Calculations with CP2K 2026.2 at the PBE level have now been completed for 14 crystals that contain rhenium, and the table gives their maximum atomic spin moments. All structures come from an earlier relaxation with PBE+D3(BJ). Mean atomic masses were taken from the formulas, not from the calculations.

| crystal | mean atomic mass (u) | max. spin moment of an atom (μB) |
|---|---|---|
| TaReSe2S2 (P3m1) | 98.20 | 0.00 |
| TaReS4 (P-6m2) | 82.57 | 0.29 |
| Re2TeSe2S (P3m1) | 115.00 | 0.00 |
| NbReS4 (P-6m2) | 67.89 | 0.18 |
| ReWTeSe3 (Imm2) | 122.43 | 0.53 |
| NbReW2S8 (P3m1) | 75.27 | 0.00 |
| VReTe2S2 (P-6m2) | 92.75 | 0.98 |
| PtReMo2S8 (P3m1) | 69.14 | 0.00 |
| Ti2ReWS8 (P-6m2) | 60.19 | 0.37 |
| Ta2Re2SeS7 (P3m1) | 86.48 | 0.00 |
| ReWSe2S2 (P3m1) | 98.69 | 0.27 |
| NbReMo2S8 (P3m1) | 60.62 | 0.19 |
| TaReSe4 (P-6m2) | 113.84 | 0.42 |
| TaRe2SnSe3S5 (P3m1) | 89.11 | 0.09 |

Here, mean atomic mass seems unrelated to maximum atomic spin moment. The 3 crystals that contain tellurium have a mean maximum atomic spin moment of 0.50 μB, and the others one of 0.16 μB.